### Crystals of space group I4mm: calculated basal-plane product of resistivity and mean free path, elastic constant C11 and mean nearest-neighbour distance

The table below lists the basal-plane product of resistivity and mean free path, elastic constant C11 and mean nearest-neighbour distance of 13 crystals of space group I4mm, calculated with PBEsol in the unnamed code.

```
crystal    basal-plane product of resistivity and mean free path (×10⁻¹⁶ Ω m²)  C11 (GPa)  mean nearest-neighbour distance (Å)
SrMg2InSn                                                               19.940      70.61                                 3.00
BaZn3Ga                                                                 12.796     102.55                                 2.76
SrPdGe3                                                                 13.716     121.25                                 2.65
SrRhGe3                                                                 21.389     143.46                                 2.59
VSiGe                                                                   11.292     250.46                                 2.58
TiAlRu                                                                  13.591     281.01                                 2.60
TiTaMo                                                                   5.138     286.70                                 2.71
HfWSi                                                                   18.034     304.57                                 2.69
WSiGe                                                                   48.892     385.07                                 2.62
Zr2NbCN2                                                                 7.040     489.49                                 2.23
HfTiNbN3                                                                 5.353     524.51                                 2.12
HfNbVN3                                                                  4.648     527.79                                 2.09
Ti2VC2N                                                                  8.376     579.71                                 2.08
```

- Sorting the table by mean nearest-neighbour distance shows the elastic constant C11 generally decreasing, with some exceptions.
- HfWSi and SrRhGe3 go against this tendency. HfWSi has the larger mean nearest-neighbour distance (2.69 Å against 2.59 Å), yet its elastic constant C11 is higher (304.57 GPa against 143.46 GPa).
- SrPdGe3 and WSiGe have almost the same mean nearest-neighbour distance (2.65 Å and 2.62 Å) but clearly different values of elastic constant C11 (121.25 GPa and 385.07 GPa).